## Calculated outward shift of the neighbours and maximum shift of a host atom for a set of point defects in crystals that contain chlorine

For 11 point defects in crystals that contain chlorine, the outward shift of the neighbours and maximum shift of a host atom were computed with PBE in VASP 6.6.1. The table shows them.

| crystal | crystal structure | defect | mean outward shift of neighbours (Å) | max. shift of a host atom (Å) |
|---|---|---|---|---|
| NaAg3Br2Cl2 | P4mm | Cl vacancy (next to 5 Ag and 1 Na), cell of 31 atoms | −0.56 | 1.16 |
| FePCl | Pmn2_1 | P-on-Cl antisite, cell of 24 atoms | −0.20 | 0.37 |
| Na6BrCl5 | Cmmm | Na vacancy (site 4 of 4), cell of 23 atoms | 0.04 | 0.15 |
| MgCl2 | P4_2/mnm | Mg vacancy, −1% biaxial strain in the (001) plane, cell of 23 atoms | 0.06 | 0.09 |
| Na6CdCl8 | Fm-3m | Cd-on-Na antisite, cell of 30 atoms | 0.09 | 0.10 |
| TlCl | rock salt | Tl vacancy, cell of 31 atoms | 0.10 | 0.10 |
| Cs4PCl | Pmc2_1 | Cl-on-P antisite, cell of 24 atoms | 0.11 | 0.80 |
| Na3ICl2 | P-3m1 | Na vacancy (next to 6 Cl), cell of 23 atoms | 0.12 | 0.29 |
| KCl | rock salt | K vacancy, cell of 31 atoms | 0.13 | 0.13 |
| BaHfCCl | R3m | C vacancy, cell of 27 atoms | 0.15 | 0.15 |
| LiSnCl3 | R3c | Li-on-Sn antisite, cell of 30 atoms | 0.21 | 0.88 |

The maximum shift of a host atom is largest for the Cl vacancy in NaAg3Br2Cl2 (1.16 Å) and smallest for the Mg vacancy in MgCl2 (0.09 Å). For this set, the outward shift of the neighbours and the maximum shift of a host atom appear unrelated.